I calculated the volumes per atom of 11 crystals that contain lanthanum with SevenNet-0 in SevenNet. The results are in the table. The mean atomic mass in the table is not a calculated result. It follows from the formula.

```
crystal,structure,volume per atom (Å³),mean atomic mass (u)
K2La2Zr3SnO12,I4mm,14.400,47.02
LaScAg2O4,P2/m,16.920,57.95
LaTaSn2O6,C2/m,15.944,65.33
LaCo2Si,R-3m,17.256,71.22
LaLuO3,cubic perovskite,15.090,72.38
LaFeGe3,I4mm,19.126,82.53
LaTaPb2O6,C2/m,15.919,83.03
LaIrSi3,I4mm,18.367,83.08
LaScCo2Te2,P-4m2,21.155,92.82
LaPd5,P6/mmm,18.947,111.83
La5Bi3,P6_3/mcm,34.586,165.19
```

Of the crystals in the table, La5Bi3 has the largest volume per atom, 34.586 Å³, and K2La2Zr3SnO12 the smallest volume per atom, 14.400 Å³. On the whole, the volume per atom is larger where the mean atomic mass is higher. Not every pair follows the tendency. LaLuO3 has a higher mean atomic mass than LaScAg2O4 (72.38 u against 57.95 u), yet its volume per atom of 15.090 Å³ is smaller than the 16.920 Å³ of LaScAg2O4. The mean volume per atom is 15.655 Å³ for the 5 crystals that contain oxygen and 21.573 Å³ for the remainder.